For 16 crystals of space group I4/mmm we have calculated the elastic constant C11, Young's modulus and Poisson's ratio with PET-OMat-S, using UPET 0.3.1, and the results are collected in the following table. The mean atomic mass needs no calculation of this kind, since the formula determines it.

<table>
<tr><th>crystal</th><th>C11 (GPa)</th><th>mean atomic mass (u)</th><th>Young's modulus (GPa)</th><th>Poisson's ratio</th></tr>
<tr><td>Hg5Te4S</td><td>66</td><td>155</td><td>41</td><td>0.336</td></tr>
<tr><td>HgPb4Se5</td><td>69</td><td>142</td><td>53</td><td>0.303</td></tr>
<tr><td>ZrFe2Sn2</td><td>124</td><td>88</td><td>86</td><td>0.364</td></tr>
<tr><td>ZrHf4N5</td><td>421</td><td>88</td><td>341</td><td>0.274</td></tr>
<tr><td>AlCuPd2</td><td>221</td><td>76</td><td>149</td><td>0.342</td></tr>
<tr><td>Ag4WO4</td><td>141</td><td>75</td><td>37</td><td>0.435</td></tr>
<tr><td>TaAl2Co</td><td>168</td><td>73</td><td>99</td><td>0.381</td></tr>
<tr><td>TaAl2Ni</td><td>165</td><td>73</td><td>77</td><td>0.407</td></tr>
<tr><td>TiGa5Cu2</td><td>151</td><td>65</td><td>89</td><td>0.342</td></tr>
<tr><td>TiCr2Ga5</td><td>116</td><td>63</td><td>126</td><td>0.195</td></tr>
<tr><td>CoCu3</td><td>194</td><td>62</td><td>148</td><td>0.337</td></tr>
<tr><td>Co5Ni4</td><td>347</td><td>59</td><td>247</td><td>0.273</td></tr>
<tr><td>LaC2</td><td>126</td><td>54</td><td>82</td><td>0.348</td></tr>
<tr><td>ZrNb2CN2</td><td>442</td><td>53</td><td>361</td><td>0.263</td></tr>
<tr><td>YZn4Al8</td><td>88</td><td>44</td><td>41</td><td>0.406</td></tr>
<tr><td>K3Co2Cl7</td><td>43</td><td>40</td><td>30</td><td>0.314</td></tr>
</table>

As a broad tendency, the crystals with the higher Young's modulus are also those with the higher elastic constant C11, but the tendency admits exceptions. Exceptions exist, and TiCr2Ga5 and TaAl2Ni provide one. Although TiCr2Ga5 has the higher Young's modulus of the two, 126 GPa against 77 GPa, its elastic constant C11 of 116 GPa is lower than that of TaAl2Ni, 165 GPa. Another departure concerns HgPb4Se5 and Ag4WO4. Although HgPb4Se5 has the higher Young's modulus of the two, 53 GPa as opposed to 37 GPa, it shows the lower elastic constant C11: 69 GPa against 141 GPa for Ag4WO4. Averaged over the 3 crystals that contain zirconium, the elastic constant C11 comes to 329 GPa, compared with 146 GPa for the rest. The elastic constant C11 spans a range from 43 GPa for K3Co2Cl7 up to 442 GPa for ZrNb2CN2.